Calculated values of elastic constant C11 and mean nearest-neighbour distance follow for 12 crystals of space group P6_3/mmc. Method: PET-MAD-S 1.6. Program: UPET.

| crystal | C11 (GPa) | mean nearest-neighbour distance (Å) |
|---|---|---|
| C | 1103.2 | 1.5377 |
| ScTaC2 | 364.0 | 2.2495 |
| Zr2RuN | 324.1 | 2.4157 |
| AlInO3 | 315.5 | 1.9382 |
| Zr2RuC | 304.1 | 2.4350 |
| Ta2CS | 303.9 | 2.3039 |
| Zr3C2 | 279.0 | 2.2791 |
| Pd | 231.6 | 2.7578 |
| Al | 139.1 | 2.8199 |
| LiBeBi | 131.2 | 2.6764 |
| BaAgBi | 83.6 | 3.1496 |
| Li2MgCd | 51.6 | 2.7405 |

Crystals with a higher elastic constant C11 mostly have a smaller mean nearest-neighbour distance. Zr2RuN and Zr3C2 are an exception. The elastic constant C11 of Zr2RuN, 324.1 GPa, exceeds that of Zr3C2, 279.0 GPa, yet the mean nearest-neighbour distance of Zr2RuN is larger: 2.4157 Å against 2.2791 Å. A further exception is Pd against LiBeBi. Its elastic constant C11 is higher, 231.6 GPa to 131.2 GPa, but its mean nearest-neighbour distance, 2.7578 Å, is larger than the 2.6764 Å of LiBeBi. BaAgBi has the largest mean nearest-neighbour distance in the table, at 3.1496 Å, and C the smallest, at 1.5377 Å.